# The band gaps of crystals with the wurtzite structure from calculation

The table lists the calculated band gaps of 7 crystals with the wurtzite structure, obtained with PBEsol+SOC in GPAW. Before the calculations, each structure was relaxed with PBE. Mean atomic masses are taken from the formulas, not from the calculations.

| crystal | mean atomic mass (u) | band gap (eV) |
|---|---|---|
| AlN | 20.49 | 3.980 |
| AlP | 28.98 | 1.818 |
| GaN | 41.87 | 1.761 |
| AlAs | 50.95 | 1.489 |
| ZnSe | 72.18 | 0.940 |
| AlSb | 74.37 | 0.660 |
| InN | 64.41 | 0.000 |

As a tendency, a lower mean atomic mass is found together with a larger band gap. ZnSe runs against this tendency: its band gap is larger than that of InN (0.940 eV vs. 0.000 eV), but its mean atomic mass is higher (72.18 u vs. 64.41 u). The band gap ranges from 0.000 eV for InN to 3.980 eV for AlN.